This table collects calculated volume per atom, density and density of states near the Fermi level for 12 crystals that contain platinum, obtained with vdW-DF-C09 in SIESTA.

```
crystal             volume per atom (Å³)  density (g/cm³)  DOS within 0.2 eV of the Fermi level (states/eV per atom)
Pt2IrTe6 (C2/m)                    24.85           10.007                                                       0.24
CoPtIr2Si4 (Pm)                    13.88           11.229                                                       0.25
PtSn4 (Ccce)                       24.22            9.185                                                       0.36
SrHfPt2 (Amm2)                     20.97           12.995                                                       0.50
CaHfPt2 (Amm2)                     19.38           13.040                                                       0.51
Al3NiPtRh (P3m1)                   13.36            9.066                                                       0.51
Pt2TeSe3 (P3m1)                    21.81            9.578                                                       0.56
InPt3 (Cu3Au type)                 16.10           18.051                                                       0.76
Ni3Pt3P2 (P-4m2)                   12.82           13.325                                                       0.96
PtIr7 (Cmmm)                       14.29           22.385                                                       0.99
PtIr (R-3m)                        14.64           21.972                                                       1.33
PtRh (R-3m)                        14.41           17.172                                                       1.68
```

The density of states near the Fermi level of PtRh, 1.68 states/eV per atom, is the highest value in the table, and that of Pt2IrTe6, 0.24 states/eV per atom, is the lowest. Crystals with a higher density of states near the Fermi level mostly have a higher density as well. Al3NiPtRh and CoPtIr2Si4 break the pattern. The density of states near the Fermi level is 0.51 states/eV per atom for Al3NiPtRh and 0.25 states/eV per atom for CoPtIr2Si4, yet the density of Al3NiPtRh, 9.066 g/cm³, is lower than the 11.229 g/cm³ of CoPtIr2Si4. The tendency also fails for Pt2TeSe3 and SrHfPt2. Although Pt2TeSe3 has the higher density of states near the Fermi level, 0.56 states/eV per atom against 0.50 states/eV per atom for SrHfPt2, its density of 9.578 g/cm³ is lower than that of SrHfPt2, which is 12.995 g/cm³.